**Band gaps of crystals that contain selenium**

Listed here are 11 crystals that contain selenium with their band gaps, calculated with GLLB-SC in GPAW. We took the structures from earlier relaxations with LDA. Unlike the other columns, the mean atomic mass comes from the formula, not from the calculations. These calculations do not show whether all of these crystals can be made. Some exist only on paper.

| crystal | structure | mean atomic mass (u) | band gap (eV) |
|---|---|---|---|
| Ge3TeSeS | P3m1 | 76.09 | 0.497 |
| PbSe | rock salt | 143.09 | 0.654 |
| Pb3TeSeS | P3m1 | 143.37 | 0.841 |
| Pb4Te2SeS | C2/m | 149.38 | 0.972 |
| GaCuSe2 | I-42d | 72.80 | 1.141 |
| Sn4Se3S5 | R3m | 72.67 | 1.228 |
| Cd8SeS7 | P3m1 | 75.17 | 1.907 |
| MgZn3Cd2Se6 | P31m | 76.59 | 2.314 |
| SrTiSeO2 | Pmm2 | 49.29 | 2.324 |
| Zn8SeS7 | P3m1 | 51.65 | 3.107 |
| BeSe | zinc blende | 43.99 | 4.084 |

The band gap ranges from 0.497 eV for Ge3TeSeS to 4.084 eV for BeSe. Crystals with a higher mean atomic mass mostly have a smaller band gap. An exception is Pb4Te2SeS. Its mean atomic mass is higher than that of Ge3TeSeS (149.38 u against 76.09 u), but its band gap is larger: 0.972 eV against 0.497 eV. MgZn3Cd2Se6 and GaCuSe2 likewise depart from the trend. Of the two, MgZn3Cd2Se6 has the higher mean atomic mass (76.59 u and 72.80 u). The band gap of MgZn3Cd2Se6 (2.314 eV) is nonetheless larger than that of GaCuSe2 (1.141 eV).